# Calculated density of states near the Fermi level and work function of films that contain copper

The table below lists the density of states near the Fermi level and work function of 7 films that contain copper, as calculated with PBE+D4 in CP2K 2026.2. The calculations start from structures that had already been relaxed at the PBEsol level.

<table>
<tr><th>crystal</th><th>crystal structure</th><th>film</th><th>DOS within 0.2 eV of the Fermi level (states/eV per atom)</th><th>work function (eV)</th></tr>
<tr><td>CuAsS(001)</td><td>Pnma</td><td>5.4 Å</td><td>0.297</td><td>4.65</td></tr>
<tr><td>Al2Cu(101)</td><td>I4/mcm</td><td>5.6 Å</td><td>0.315</td><td>4.61</td></tr>
<tr><td>AlCu2Ag2(110)</td><td>I4mm</td><td>6.3 Å</td><td>0.369</td><td>4.57</td></tr>
<tr><td>CuAg2Sb(010)</td><td>Pmn2_1</td><td>10.3 Å</td><td>0.287</td><td>4.45</td></tr>
<tr><td>Cu4BiAs3S4(001)</td><td>–</td><td>11 Å, Bi at the surface</td><td>0.382</td><td>4.21</td></tr>
<tr><td>SrGaCu2(11-20)</td><td>R-3m</td><td>8.4 Å</td><td>0.666</td><td>3.60</td></tr>
<tr><td>LaCu2(11-20)</td><td>P6/mmm</td><td>8.5 Å</td><td>0.827</td><td>3.44</td></tr>
</table>

With 0.827 states/eV per atom, LaCu2(11-20) shows the highest density of states near the Fermi level of the set, while CuAg2Sb(010), with 0.287 states/eV per atom, shows the lowest. For most pairs of crystals in the table, the one with the larger work function has the lower density of states near the Fermi level. An exception is Al2Cu(101) compared with CuAg2Sb(010): its work function is larger, 4.61 eV against 4.45 eV, yet its density of states near the Fermi level, 0.315 states/eV per atom, is higher than the 0.287 states/eV per atom of CuAg2Sb(010).